Calculated minimum optical phonon frequency, maximum zone-centre phonon frequency without LO shift and volume per atom for 16 crystals that contain tantalum are tabulated here. Method: PET-OMat-S, program: UPET.

```
crystal             min. optical phonon at Γ (cm⁻¹)  max. phonon at Γ, no LO shift (cm⁻¹)  volume per atom (Å³)
TaNb3 (P4/mmm)                                   90                                206.96                 18.28
Ta2MnCrW2 (C2/m)                                 98                                343.83                 15.54
HfTaNb2N4 (Pmm2)                                133                                646.53                 11.04
TaWCN (P4/mmm)                                 -151                                555.42                 10.74
TaNbSi2 (Heusler)                                93                                254.70                 15.75
TaAl2Ni (I-4m2)                                 131                                366.89                 14.74
TaNiSi2Ge2 (F222)                               -78                                316.79                 14.85
Ta3NbN2 (P3m1)                                   47                                559.14                 13.63
TaVGe4 (Pmc2_1)                                  78                                308.26                 16.41
ZrTaCu2 (P4mm)                                  -48                                212.32                 16.20
Ti2TaRuO8 (Pmmm)                               -179                                738.83                 11.15
K2TaVO6 (P4mm)                                 -279                                924.78                 14.96
Zr5TaSi2C4 (P-3m1)                               56                                621.22                 14.81
Ta3NbMo4 (P4/mmm)                               102                                237.88                 16.87
Ti3TaCo8 (R3m)                                   34                                362.46                 12.32
Ta4WC5 (Immm)                                    53                                638.18                 11.08
```

The volume per atom spans 10.74 Å³ (TaWCN) to 18.28 Å³ (TaNb3). Where the maximum zone-centre phonon frequency without LO shift is higher, the volume per atom is smaller in most cases. Not every pair follows this. For K2TaVO6 the maximum zone-centre phonon frequency without LO shift is 924.78 cm⁻¹, for TaWCN it is 555.42 cm⁻¹, yet the volume per atom of K2TaVO6, at 14.96 Å³, is larger than the 10.74 Å³ of TaWCN. Any frequency listed below zero is imaginary, which means this form of the structure is not stable.